The table below lists the density and lattice parameter a of 10 crystals of space group P3m1 that contain phosphorus, calculated with PBE in Quantum ESPRESSO 7.5. Mean atomic masses were obtained from the formulas, not from the calculations.

```
crystal      mean atomic mass (u)  density (g/cm³)  a (Å)
GaSbP2                      63.36             3.89  3.848
Al3B3PN5                    17.87             3.16  2.972
Al2BP2N                     23.45             2.70  3.397
Al3In3PN5                   43.87             5.04  3.402
GaIn2AsP2                   72.71             4.73  4.163
In6SbAsP2N2                 81.30             5.48  4.075
Al6SbAs2P3                  43.87             3.15  4.017
In3SbPN                     85.20             5.53  4.103
GaIn2SbP2                   80.51             4.83  4.259
MgCd2AsP                    71.00             5.37  4.282
```

In general, a higher mean atomic mass goes with a larger lattice parameter a in this table, though not in every case. One case against the tendency: In6SbAsP2N2, with a higher mean atomic mass than MgCd2AsP (81.30 u against 71.00 u), has a lattice parameter a of 4.075 Å, which is smaller than the 4.282 Å of MgCd2AsP. Split by whether they contain aluminium, the crystals give mean values of lattice parameter a of 3.447 Å for the 4 that do and 4.122 Å for those that do not.